# Crystals that contain carbon and their calculated Fermi velocity and density of states near the Fermi level

The following table reports calculated values of the Fermi velocity and density of states near the Fermi level for 8 crystals that contain carbon, obtained at the LDA level in FLEUR. The structures had been optimised beforehand with PBE, a different method from that of the present calculations. The mean atomic mass given in the table is not a calculated result but follows directly from the chemical formula.

<table>
<tr><th>crystal</th><th>mean Fermi velocity (×10⁵ m/s)</th><th>mean atomic mass (u)</th><th>DOS within 0.2 eV of the Fermi level (states/eV per atom)</th></tr>
<tr><td>NbSiC2 (P3m1)</td><td>2.98</td><td>36.3</td><td>0.60</td></tr>
<tr><td>RuBC (P-6m2)</td><td>3.42</td><td>41.3</td><td>0.99</td></tr>
<tr><td>ZrTiC (R3m)</td><td>3.16</td><td>50.4</td><td>0.56</td></tr>
<tr><td>MoC (rock salt)</td><td>5.81</td><td>54.0</td><td>0.64</td></tr>
<tr><td>TiTaSiC (R3m)</td><td>4.32</td><td>67.2</td><td>0.59</td></tr>
<tr><td>TaNbC2 (R-3m)</td><td>7.36</td><td>74.5</td><td>0.35</td></tr>
<tr><td>NbWCN (R3m)</td><td>5.98</td><td>75.7</td><td>0.37</td></tr>
<tr><td>TaC (P6_3/mmc)</td><td>6.07</td><td>96.5</td><td>0.45</td></tr>
</table>

Of the crystals in the table, RuBC has the highest density of states near the Fermi level, at 0.99 states/eV per atom, while TaNbC2 has the lowest, at 0.35 states/eV per atom. The data suggest that the mean atomic mass is generally lower in crystals whose density of states near the Fermi level is higher. A counterexample is provided by TaC, whose density of states near the Fermi level is higher than that of TaNbC2 (0.45 states/eV per atom against 0.35 states/eV per atom) while its mean atomic mass is higher (96.5 u against 74.5 u). For the 3 crystals that contain niobium, the mean density of states near the Fermi level comes to 0.44 states/eV per atom, and for the remaining crystals to 0.65 states/eV per atom. The comparison of NbSiC2 and TiTaSiC is instructive: their densities of states near the Fermi level, 0.60 states/eV per atom and 0.59 states/eV per atom, nearly coincide, yet their mean atomic masses of 36.3 u and 67.2 u are clearly apart.